Calculated values for crystals of three elements, formation energy, volume per atom and elastic constant C44

Using r2SCAN in VASP, we computed the formation energy, volume per atom and elastic constant C44 of 9 crystals of three elements. The table summarizes what came out. Unlike the other columns, the mean atomic mass needs no calculation, since the formula alone determines it.

\begin{tabular}{lrrrrr}
\hline
crystal & structure & formation energy (eV/atom) & volume per atom (Å³) & C44 (GPa) & mean atomic mass (u) \\
\hline
HfNF & half-Heusler & -2.71 & 11.17 & 56 & 70.5 \\
MgGa2O4 & spinel & -2.41 & 10.40 & 120 & 32.5 \\
YCuO3 & cubic perovskite & -2.11 & 10.54 & 77 & 40.1 \\
RuSbO3 & R3c & -1.03 & 11.98 & 85 & 54.2 \\
AlAgS2 & I-42d & -0.92 & 21.17 & 24 & 49.7 \\
MgHgSe2 & P-4m2 & -0.85 & 27.84 & 23 & 95.7 \\
HfWC & P3m1 & -0.51 & 13.98 & 125 & 124.8 \\
MgSnN2 & R3m & -0.40 & 14.06 & 50 & 42.8 \\
GaIn2N3 & P3m1 & -0.23 & 14.23 & 54 & 56.9 \\
\hline
\end{tabular}

The highest elastic constant C44 in the table belongs to HfWC, and the lowest elastic constant C44 belongs to MgHgSe2. The table shows an inverse tendency between elastic constant C44 and volume per atom. A higher elastic constant C44 mostly comes with a smaller volume per atom. HfWC and YCuO3 go against this tendency. The elastic constant C44 of HfWC (125 GPa) is higher than that of YCuO3 (77 GPa), yet its volume per atom (13.98 Å³) is larger than the volume per atom of YCuO3 (10.54 Å³). Averaged over the 3 crystals that contain oxygen, the elastic constant C44 is 94 GPa, compared with 55 GPa for the remaining crystals.